Below are the surface energy and mean nearest-neighbour distance of 11 films with (001) faces that contain nitrogen, obtained from PET-MAD-S 1.6 calculations in UPET.

```
crystal        crystal structure    film  surface energy (J/m²)  mean nearest-neighbour distance (Å)
YN(001)                rock salt   7.4 Å                  1.170                                 2.37
InN(001)               rock salt   9.3 Å                  0.952                                 2.31
YInN2(001)              I4_1/amd   9.3 Å                  1.153                                 2.31
YSc4N5(001)                 I4/m   9.2 Å                  1.270                                 2.20
TaNb2CN2(001)               Immm  14.0 Å                  1.835                                 2.15
ScN(001)               rock salt   4.5 Å                  1.401                                 2.12
TaNb4N5(001)                I4/m   6.5 Å                  1.385                                 2.12
ZrTi4N5(001)                Immm  15.3 Å                  3.005                                 2.08
TiN(001)               rock salt   6.4 Å                  1.326                                 2.06
Ti2N(001)                 rutile   7.6 Å                  2.935                                 2.00
YWN3(001)                   C2/c  11.6 Å                  1.782                                 1.92
```

Crystals with a larger mean nearest-neighbour distance tend to have a lower surface energy. TaNb2CN2(001) is an exception: its mean nearest-neighbour distance is larger than that of TiN(001) (2.15 Å against 2.06 Å), yet its surface energy is higher (1.835 J/m² against 1.326 J/m²). Another counterexample concerns ZrTi4N5(001) and YWN3(001). Although ZrTi4N5(001) has the larger mean nearest-neighbour distance of the two (2.08 Å versus 1.92 Å), its surface energy is higher (3.005 J/m² versus 1.782 J/m²). Averaged over the 3 crystals that contain titanium, the surface energy is 2.422 J/m², against 1.369 J/m² for the rest.